Crystals of space group P4/mmm: density and volume per atom

Calculations with MACE-MPA-0 in MACE 0.3.16 give the density and volume per atom shown here. The set holds 13 crystals of space group P4/mmm. Mean atomic mass needs no calculation. The formula alone gives it.

```
crystal       mean atomic mass (u)  density (g/cm³)  volume per atom (Å³)
TaRu                           141            14.61                16.028
TiTa                           114            10.69                17.780
LaBi2ClO4                       82             7.36                18.506
Ba2LaTaCu2O8                    61             7.14                14.109
Sb                             122             6.75                29.967
Al4Co2NiRh                      48             6.60                12.188
Ba2ZrVO6                        51             6.04                14.101
CePrH6                          36             5.92                10.073
SrSc2HfO6                       45             5.80                12.933
GeSnTeS                         88             5.53                26.361
Ti6AlInC2                       45             5.12                14.689
LiCu                            35             4.49                13.031
CsPbBrCl2                       98             4.09                39.852
```

- CsPbBrCl2 has the largest volume per atom in the table, at 39.852 Å³. CePrH6 has the smallest volume per atom, at 10.073 Å³.
- Look at mean atomic mass and volume per atom side by side. A higher mean atomic mass usually comes with a larger volume per atom.
- One exception is TaRu compared with GeSnTeS. The mean atomic mass of TaRu is higher (141 u against 88 u). Its volume per atom, 16.028 Å³, is still smaller than the 26.361 Å³ of GeSnTeS.